I calculated the mean nearest-neighbour distance, minimum direct gap and effective electron mass of 12 crystals that contain titanium with r2SCAN in VASP 6.6.1 and list the results in the table below. I list the mean atomic mass for reference. It follows from the chemical formula rather than from the calculations.

<table>
<tr><th>crystal</th><th>mean nearest-neighbour distance (Å)</th><th>mean atomic mass (u)</th><th>minimum direct gap (eV)</th><th>electron mass (mₑ)</th></tr>
<tr><td>MgTiS3 (P1)</td><td>2.3709</td><td>34</td><td>0.4</td><td>0.799</td></tr>
<tr><td>HfTiSe4 (P2_1/m)</td><td>2.6180</td><td>90</td><td>0.6</td><td>0.444</td></tr>
<tr><td>TiAl2Ru (F-43m)</td><td>2.6490</td><td>51</td><td>0.6</td><td>0.436</td></tr>
<tr><td>TiZnN2 (P3m1)</td><td>1.9838</td><td>35</td><td>1.6</td><td>1.688</td></tr>
<tr><td>TiSiGe2O8 (Cmmm)</td><td>1.8382</td><td>29</td><td>2.3</td><td>1.443</td></tr>
<tr><td>SrCaTi2O6 (Fm-3m)</td><td>2.1043</td><td>32</td><td>2.3</td><td>0.593</td></tr>
<tr><td>TiGe3O8 (C2/m)</td><td>1.8921</td><td>33</td><td>2.4</td><td>1.371</td></tr>
<tr><td>BaSc2TiO6 (R32)</td><td>1.9834</td><td>37</td><td>2.5</td><td>1.135</td></tr>
<tr><td>Sr3HfTi2O9 (P4/mmm)</td><td>2.1281</td><td>45</td><td>2.6</td><td>0.677</td></tr>
<tr><td>KTi2BiO6 (P4/mmm)</td><td>2.0957</td><td>44</td><td>2.6</td><td>0.749</td></tr>
<tr><td>SrCaHfTiO6 (F-43m)</td><td>2.1294</td><td>45</td><td>3.0</td><td>0.660</td></tr>
<tr><td>LiTi2BiO6 (R3)</td><td>1.9410</td><td>41</td><td>3.2</td><td>1.603</td></tr>
</table>

A larger mean nearest-neighbour distance mostly goes along with a smaller effective electron mass in this set. An exception: MgTiS3 has a larger mean nearest-neighbour distance than SrCaTi2O6 (2.3709 Å against 2.1043 Å), yet its effective electron mass of 0.799 mₑ is larger than the 0.593 mₑ of SrCaTi2O6. I find the largest mean nearest-neighbour distance for TiAl2Ru and the smallest for TiSiGe2O8, at 2.6490 Å and 1.8382 Å respectively. A nearly identical mean nearest-neighbour distance (1.9838 Å for TiZnN2, 1.9834 Å for BaSc2TiO6) does not imply a similar effective electron mass: the values are 1.688 mₑ and 1.135 mₑ. Some of these crystals exist only on paper, and calculations like mine do not show whether all of them can be made.